Calculated outward shift of the neighbours, maximum shift of a host atom and maximum gap near the Fermi level of point defects in crystals that contain gallium

Table 1 gives calculated values of outward shift of the neighbours, maximum shift of a host atom and maximum gap near the Fermi level for 8 point defects in crystals that contain gallium. The calculations used PBEsol and were run in the unnamed code.

| crystal | crystal structure | defect | mean outward shift of neighbours (Å) | max. shift of a host atom (Å) | max. gap near the Fermi level (eV) |
|---|---|---|---|---|---|
| TaGaCd2P4 | Pmm2 | Ta-on-Ga antisite, cell of 32 atoms | 0.0 | 0.08 | 0.3 |
| GaP | C2/m | P vacancy, −1% biaxial strain in the (11-20) plane, cell of 35 atoms | -0.3 | 0.56 | 0.5 |
| Sc3Al3GaIn4BN12 | P3 | In vacancy (site 3 of 4), cell of 23 atoms | 0.0 | 0.12 | 0.6 |
| InGaZnO4 | R3m | O vacancy (next to 1 Ga and 3 Zn), cell of 27 atoms | -0.1 | 0.20 | 0.6 |
| Al2Ga3InAs4P2 | P1 | Al vacancy (site 3 of 4), cell of 23 atoms | -0.2 | 0.36 | 0.9 |
| Ga3AsN2 | Cmc2_1 | As vacancy, cell of 35 atoms | -0.2 | 0.49 | 1.1 |
| Al4Ga3P7 | R3m | Ga-on-Al antisite (site 2 of 4), cell of 42 atoms | 0.0 | 0.01 | 1.4 |
| LiGaMo2O8 | P-1 | O vacancy (site 6 of 8), cell of 23 atoms | -0.1 | 0.29 | 1.5 |

Crystals with a larger outward shift of the neighbours tend to have a smaller maximum shift of a host atom.